The table gives minimum optical phonon frequency and formation energy of 17 crystals of space group P4/mmm that contain palladium. These are calculated values, obtained with PET-OMat-S in UPET.

```json
[
  {"crystal": "ZrHfPd6", "min. optical phonon at Γ (cm⁻¹)": 57.1, "formation energy (eV/atom)": -0.844},
  {"crystal": "ZrPdSi2", "min. optical phonon at Γ (cm⁻¹)": 20.1, "formation energy (eV/atom)": -0.567},
  {"crystal": "Y2InPdSn4", "min. optical phonon at Γ (cm⁻¹)": 46.4, "formation energy (eV/atom)": -0.563},
  {"crystal": "La2ZnPd", "min. optical phonon at Γ (cm⁻¹)": 52.3, "formation energy (eV/atom)": -0.531},
  {"crystal": "Zr2NiPd", "min. optical phonon at Γ (cm⁻¹)": 38.4, "formation energy (eV/atom)": -0.476},
  {"crystal": "NiPd2Sn", "min. optical phonon at Γ (cm⁻¹)": 104.1, "formation energy (eV/atom)": -0.367},
  {"crystal": "InFePd6", "min. optical phonon at Γ (cm⁻¹)": 92.8, "formation energy (eV/atom)": -0.274},
  {"crystal": "In4NiPd", "min. optical phonon at Γ (cm⁻¹)": 77.3, "formation energy (eV/atom)": -0.264},
  {"crystal": "MnPd", "min. optical phonon at Γ (cm⁻¹)": 183.8, "formation energy (eV/atom)": -0.213},
  {"crystal": "Nb6PdPt", "min. optical phonon at Γ (cm⁻¹)": 63.8, "formation energy (eV/atom)": -0.201},
  {"crystal": "Fe2PdPt", "min. optical phonon at Γ (cm⁻¹)": 85.9, "formation energy (eV/atom)": -0.150},
  {"crystal": "Fe3Pd2Pt", "min. optical phonon at Γ (cm⁻¹)": 69.9, "formation energy (eV/atom)": -0.121},
  {"crystal": "FePd3", "min. optical phonon at Γ (cm⁻¹)": 96.7, "formation energy (eV/atom)": -0.098},
  {"crystal": "MnFePd2", "min. optical phonon at Γ (cm⁻¹)": 112.5, "formation energy (eV/atom)": -0.098},
  {"crystal": "Ni9PdPt2", "min. optical phonon at Γ (cm⁻¹)": 79.8, "formation energy (eV/atom)": -0.041},
  {"crystal": "Ni6PdPt", "min. optical phonon at Γ (cm⁻¹)": 107.4, "formation energy (eV/atom)": -0.025},
  {"crystal": "CoPdRu2", "min. optical phonon at Γ (cm⁻¹)": 118.1, "formation energy (eV/atom)": 0.223}
]
```

CoPdRu2 has the highest formation energy in the table, at 0.223 eV/atom. ZrHfPd6 has the lowest, at -0.844 eV/atom. Crystals with a higher formation energy mostly have a higher minimum optical phonon frequency as well. Fe3Pd2Pt and NiPd2Sn do not fit. With -0.121 eV/atom against -0.367 eV/atom, Fe3Pd2Pt has the higher formation energy. Its minimum optical phonon frequency, 69.9 cm⁻¹, is nonetheless lower than that of NiPd2Sn, 104.1 cm⁻¹. The same kind of exception occurs for Ni9PdPt2 and MnPd. Ni9PdPt2 has the higher formation energy, -0.041 eV/atom compared with -0.213 eV/atom. Its minimum optical phonon frequency, however, is lower, 79.8 cm⁻¹ compared with 183.8 cm⁻¹. Grouped by whether they contain zirconium: mean formation energy is -0.629 eV/atom for the 3 that do and -0.195 eV/atom for those that do not.